# The density of states near the Fermi level and maximum shift of a host atom of point defects in crystals that contain scandium

The following table gives the calculated density of states near the Fermi level and maximum shift of a host atom of 11 point defects in crystals that contain scandium. The calculations were carried out with r2SCAN in VASP.

\begin{tabular}{lrrrr}
\hline
crystal & crystal structure & defect & DOS within 0.4 eV of the Fermi level (states/eV per atom) & max. shift of a host atom (Å) \\
\hline
ScN & rock salt & Li interstitial, cell of 33 atoms & 0.1 & 0.201 \\
YSc2N3 & P-3m1 & Sc-on-Y antisite, cell of 24 atoms & 0.0 & 0.058 \\
Sc5Si3 & P6\_3/mcm & Sc vacancy (8-fold site), cell of 31 atoms & 0.6 & 0.162 \\
ScTe & P6\_3/mmc & Te vacancy (site 2 of 2), cell of 31 atoms & 0.7 & 0.258 \\
Mg2Sc & P6\_3/mmc & Mg vacancy, cell of 23 atoms & 1.0 & 0.040 \\
ScIr2 & cubic Laves & Ir-on-Sc antisite, cell of 24 atoms & 0.9 & 0.207 \\
YSc5N6 & P-3m1 & N vacancy (site 2 of 3), cell of 35 atoms & 0.1 & 0.107 \\
Sc2CO & R-3m & O vacancy, cell of 27 atoms & 0.1 & 0.061 \\
ScBe5 & P6/mmm & Be vacancy (6-fold site), cell of 35 atoms & 0.3 & 0.147 \\
ScNi2 & cubic Laves & Ni vacancy, cell of 23 atoms & 0.8 & 0.022 \\
ScCd3 & P6\_3/mmc & Cd interstitial, cell of 25 atoms & 0.5 & 2.081 \\
\hline
\end{tabular}

The values of the maximum shift of a host atom are scattered without apparent order when they are set against the density of states near the Fermi level. The largest maximum shift of a host atom in the table is found for the Cd interstitial in ScCd3 (2.081 Å), and the smallest maximum shift of a host atom for the Ni vacancy in ScNi2 (0.022 Å).